**Results for point defects in crystals that contain germanium: change in volume per atom and distance to the site's neighbours**

We computed change in volume per atom and distance to the site's neighbours with GFN1-xTB in tblite 0.8.0 for 7 point defects in crystals that contain germanium, and the table gives the results.

```
crystal   crystal structure                      defect  change in volume (%)  mean distance to neighbours (Å)
SiGe5Sn2               P3m1   B-doped, cell of 32 atoms                  −3.6                            2.254
Si2Ge3Sn               P3m1                     8.33% P                  −1.4                            2.473
GeSn                     Pm                     12.5% P                  −1.0                            2.551
Si5Ge7                   Cm                       10% P                  −1.0                            2.450
SiGe11                   Cm  As-doped, cell of 24 atoms                  −0.3                            2.569
Si7Ge9                 P3m1  As-doped, cell of 48 atoms                   0.0                            2.534
Ge                 P6_3/mmc  Sb-doped, cell of 32 atoms                   0.8                            2.673
```

The largest distance to the site's neighbours in the table belongs to Sb-doped Ge (2.673 Å), the smallest to B-doped SiGe5Sn2 (2.254 Å). The change in volume per atom and the distance to the site's neighbours tend to go up together: where the change in volume per atom is larger, the distance to the site's neighbours is mostly larger as well. The tendency does not hold for Si5Ge7 with 10% P and Si2Ge3Sn with 8.33% P. The change in volume per atom is −1.0 % for Si5Ge7 with 10% P and −1.4 % for Si2Ge3Sn with 8.33% P, while the distance to the site's neighbours is 2.450 Å and 2.473 Å respectively, so the distance to the site's neighbours of Si5Ge7 with 10% P is smaller.